Using CP2K 2026.2, the band gap, ionisation energy and electron affinity were calculated at the PBE level for 6 films that contain oxygen, and the values are summarised in the following table. Prior to these calculations, all structures were relaxed with r2SCAN.

```json
[
  {"crystal": "LuGaO3(11-20)", "crystal structure": "R3c", "film": "8.1 Å", "band gap (eV)": 2.55, "ionisation energy (eV)": 6.39, "electron affinity (eV)": 3.84},
  {"crystal": "Y2O3(010)", "crystal structure": "Pccn", "film": "6.1 Å", "band gap (eV)": 2.70, "ionisation energy (eV)": 5.71, "electron affinity (eV)": 3.00},
  {"crystal": "LuYO3(11-20)", "crystal structure": "P3m1", "film": "3.6 Å", "band gap (eV)": 2.75, "ionisation energy (eV)": 4.65, "electron affinity (eV)": 1.90},
  {"crystal": "MgTiO3(001)", "crystal structure": "C2/m", "film": "19.1 Å", "band gap (eV)": 2.83, "ionisation energy (eV)": 6.56, "electron affinity (eV)": 3.73},
  {"crystal": "Al2O3(100)", "crystal structure": "C2/m", "film": "5.8 Å", "band gap (eV)": 4.45, "ionisation energy (eV)": 7.12, "electron affinity (eV)": 2.67},
  {"crystal": "SiO2(110)", "crystal structure": "C222_1", "film": "4.4 Å", "band gap (eV)": 5.55, "ionisation energy (eV)": 8.34, "electron affinity (eV)": 2.79}
]
```

Broadly speaking, the band gap follows the ionisation energy: where one is higher, the other is usually larger. This tendency is not without exceptions. LuGaO3(11-20) has a higher ionisation energy than LuYO3(11-20) (6.39 eV against 4.65 eV), yet its band gap is smaller (2.55 eV against 2.75 eV). Values of the ionisation energy range from 4.65 eV for LuYO3(11-20) to 8.34 eV for SiO2(110).